Overview of ionisation energy and band gap in films with (001) faces

VASP calculations at the PBEsol level provide the ionisation energy and band gap listed here for 6 films with (001) faces.

\begin{tabular}{lrrrr}
\hline
crystal & crystal structure & film & ionisation energy (eV) & band gap (eV) \\
\hline
SrO(001) & rock salt & 12.8 Å & 3.641 & 2.568 \\
HfTiO4(001) & P2\_1 & 5.0 Å & 4.684 & 2.627 \\
Si(001) & diamond & 13.6 Å, H-capped & 4.897 & 0.904 \\
TiO2(001) & P4\_2/mnm & 5.9 Å & 6.858 & 2.743 \\
RbReO4(001) & I4\_1/a & 16.2 Å & 7.548 & 4.229 \\
NaAsF6(001) & Fm-3m & 12.1 Å & 9.682 & 5.066 \\
\hline
\end{tabular}

Crystals with a larger band gap mostly have a higher ionisation energy as well. Compared with Si(001), SrO(001) has the larger band gap (2.568 eV against 0.904 eV), yet its ionisation energy, at 3.641 eV against 4.897 eV, is lower. Band gap ranges from 0.904 eV for Si(001) to 5.066 eV for NaAsF6(001).